Crystals that contain tin: density of states near the Fermi level, formation energy and Fermi velocity

The table lists the density of states near the Fermi level, formation energy and Fermi velocity of 10 crystals that contain tin, calculated with PBE in VASP 6.6.1. The mean atomic mass follows from the chemical formula alone and did not need any calculation.

```
crystal	structure	DOS within 0.2 eV of the Fermi level (states/eV per atom)	formation energy (eV/atom)	mean atomic mass (u)	mean Fermi velocity (×10⁵ m/s)
InAuPtSn	P3m1	0.458	-0.3828	156.40	8.349
SnTe	WC type	0.386	-0.1599	123.16	6.472
In3Sn	Cmmm	0.464	0.0087	115.79	9.682
NiAu2Sn	F-43m	0.564	0.0224	142.84	6.109
Ni2AuSn	F-43m	0.634	0.0300	108.27	5.731
GaSn	R-3m	0.472	0.0712	94.22	13.026
Zn2SnPb	Pm	0.403	0.0909	114.17	11.083
MnGaNiSn	F-43m	0.481	0.1500	75.52	4.193
NbGe2Sn	P3m1	0.721	0.5062	89.22	2.858
HfTaSnC	Pmm2	0.675	0.5739	122.54	3.160
```

For the density of states near the Fermi level, the extremes are NbGe2Sn at 0.721 states/eV per atom and SnTe at 0.386 states/eV per atom. A higher Fermi velocity mostly goes with a lower density of states near the Fermi level in this table. Against this tendency, GaSn has a higher Fermi velocity than SnTe (13.026 ×10⁵ m/s against 6.472 ×10⁵ m/s) and still a higher density of states near the Fermi level (0.472 states/eV per atom against 0.386 states/eV per atom).